Calculated bulk moduli of crystals of space group Pm-3m

With the unnamed code, the bulk moduli were computed at the LDA level for 7 crystals of space group Pm-3m, which are collected in the following table. Unlike the other columns, the mean atomic mass is determined by the composition alone and does not come from the calculations.

| crystal | bulk modulus (GPa) | mean atomic mass (u) |
|---|---|---|
| VCo3 | 302 | 56.94 |
| Pt3Ga | 266 | 163.74 |
| Pt3Sn | 246 | 175.99 |
| Ni3SnN | 218 | 61.76 |
| Ni3Sn | 209 | 73.70 |
| SrCoO3 | 191 | 38.91 |
| SnSb | 64 | 120.23 |

The highest bulk modulus in the table is found for VCo3 (302 GPa), the lowest for SnSb (64 GPa). The bulk modulus and the mean atomic mass appear to be unrelated for the crystals listed here. The 4 crystals that contain tin have a mean bulk modulus of 184 GPa, the remaining ones a mean of 253 GPa.